Mean nearest-neighbour distance and maximum atomic spin moment of crystals that contain oxygen

For 10 crystals that contain oxygen, mean nearest-neighbour distance and maximum atomic spin moment were calculated with LDA, using SIESTA 5.4.2.

```
crystal    structure  mean nearest-neighbour distance (Å)  max. spin moment of an atom (μB)
CoO             R-3m                               2.0499                               2.1
FeRuBi2O6         R3                               2.0604                               3.4
CrSbO3           R3c                               1.9940                               2.5
VO2         fluorite                               2.0194                               1.1
Ba2TaRuO6      Fm-3m                               2.1515                               0.4
LiFeAsO4        Pnma                               1.8212                               3.6
FeO           I4/mmm                               2.0513                               3.3
MnGeO3           R-3                               1.9192                               4.5
Co3O4          Fd-3m                               1.8755                               2.2
MnSnO3           R-3                               2.0620                               4.4
```

Here the maximum atomic spin moment says little about the mean nearest-neighbour distance. The maximum atomic spin moment is largest for MnGeO3, at 4.5 μB, and smallest for Ba2TaRuO6, at 0.4 μB.